Calculated density and mean nearest-neighbour distance of crystals that contain tantalum

The table below lists the calculated density and mean nearest-neighbour distance of 8 crystals that contain tantalum, obtained with PBEsol in Quantum ESPRESSO 7.5. Unlike the other columns, the mean atomic mass comes from the chemical formula, not from the calculations.

```
crystal,structure,density (g/cm³),mean atomic mass (u),mean nearest-neighbour distance (Å)
TaMoO4,P2_1/c,8.9,56.82,2.014
Ta2MoN3,P-62m,12.6,83.31,2.050
Ta3MoO6,R3,11.0,73.48,2.086
Ta2Nb5N7,C2/m,10.4,66.03,2.164
Ta6NbC7,R-3m,13.7,90.19,2.217
Ta3Be2,P4/mbm,13.5,112.17,2.357
TaGe,Cmmm,11.2,126.79,2.593
Ta6W,Fmmm,17.4,181.36,2.793
```

Of all entries, Ta6W shows the highest density (17.4 g/cm³), while TaMoO4 shows the lowest (8.9 g/cm³). Next, set mean atomic mass against density. On the whole, the crystals with a higher mean atomic mass are those with a higher density. TaGe runs against this trend. Its mean atomic mass is higher than that of Ta6NbC7 (126.79 u against 90.19 u), yet its density is lower (11.2 g/cm³ against 13.7 g/cm³). Comparing TaGe with Ta6NbC7, we see that TaGe has the heavier atoms and yet the lower density. This follows from the room they take up, 18.809 Å³ per atom against 10.944 Å³, because density is mean atomic mass over volume per atom. Among the crystals, 3 contain molybdenum. Their mean density is 10.8 g/cm³, while that of the others is 13.2 g/cm³.